# Calculated distance to the site's neighbours and maximum atomic spin moment of point defects in crystals that contain cobalt

All values in the table are calculated. They cover the distance to the site's neighbours and maximum atomic spin moment of 13 point defects in crystals that contain cobalt and come from PBEsol runs in VASP.

| crystal | crystal structure | defect | mean distance to neighbours (Å) | max. spin moment of an atom (μB) |
|---|---|---|---|---|
| NbAl2Co | P4/mmm | 25% Hf | 2.741 | 0.350 |
| Fe3Co2Pd | P4/mmm | 8.33% Pt | 2.683 | 2.845 |
| Al2CoNi | Cmmm | Zn-doped, +0.5% biaxial strain in the (001) plane, cell of 32 atoms | 2.672 | 0.147 |
| Al3CoNi | R3m | 25% Zn | 2.667 | 1.122 |
| FeCoNiPd | Pmmm | 25% Ag | 2.636 | 2.884 |
| Fe4Co2NiPd | P4mm | 25% Ru | 2.586 | 2.702 |
| Co | hcp | 4.17% Au | 2.532 | 1.601 |
| CoCu | NiAs type | Pd-doped, cell of 36 atoms | 2.526 | 1.545 |
| Fe3CoNi8 | Pmmm | 12.5% Al | 2.500 | 2.818 |
| Co3Ni4Cu | P3m1 | 6.25% Pd | 2.497 | 1.710 |
| Co5Ni4Pd | P3m1 | 8.33% Fe | 2.480 | 2.534 |
| MnCo2Si | Heusler | Al-doped, cell of 32 atoms | 2.451 | 2.909 |
| HfCoNiSi2 | I-4m2 | 11.1% Au | 2.395 | 0.413 |

Knowing the distance to the site's neighbours of a crystal here says little about its maximum atomic spin moment. The distance to the site's neighbours hardly separates Fe3CoNi8 with 12.5% Al (2.500 Å) from Co3Ni4Cu with 6.25% Pd (2.497 Å), yet their maximum atomic spin moments are 2.818 μB and 1.710 μB. The 3 crystals that contain aluminium have a mean maximum atomic spin moment of 0.540 μB, against 2.196 μB for the rest.